## The density and lattice parameter a of crystals of space group I-42m that contain nitrogen

VASP was used to compute the density and lattice parameter a of 15 crystals of space group I-42m that contain nitrogen with PBEsol. The table collects the results.

\begin{tabular}{lrr}
\hline
crystal & density (g/cm³) & a (Å) \\
\hline
HfZnGa2N4 & 7.4 & 4.5613 \\
In4CN2O & 6.7 & 4.9915 \\
AlGaIn10N12 & 6.7 & 4.8858 \\
In4AsPN2 & 6.0 & 5.4827 \\
Ga4SbPN2 & 5.6 & 5.1246 \\
Ga3AlN4 & 5.4 & 4.4668 \\
Ga4AsPN2 & 5.4 & 5.0323 \\
Al4Ga4Sb6PN & 4.8 & 5.8562 \\
CsKY2Cd2N4 & 4.5 & 5.8978 \\
Al2GaAsN4 & 4.5 & 4.5629 \\
Al2GaPN4 & 4.0 & 4.7614 \\
Al4SeCN2 & 3.6 & 4.7879 \\
Al4AsPN2 & 3.3 & 4.9539 \\
Al4CN2O & 3.1 & 4.3967 \\
Al4CSN2 & 3.0 & 4.6929 \\
\hline
\end{tabular}

- At the top for density stands HfZnGa2N4, with 7.4 g/cm³. At the bottom stands Al4CSN2, with 3.0 g/cm³.
- Does the density follow the lattice parameter a here? Not in any clear way.
- The series Al4AsPN2 3.3 g/cm³, Ga4AsPN2 5.4 g/cm³, In4AsPN2 6.0 g/cm³ swaps one element for the next one down its group. The density increases at each step.
- 3 crystals in the table contain indium. Their mean density is 6.5 g/cm³. For the rest, it is 4.5 g/cm³.
- Compare In4CN2O and Al4AsPN2. Their lattice parameter a barely differs: 4.9915 Å against 4.9539 Å. Their density does: 6.7 g/cm³ against 3.3 g/cm³.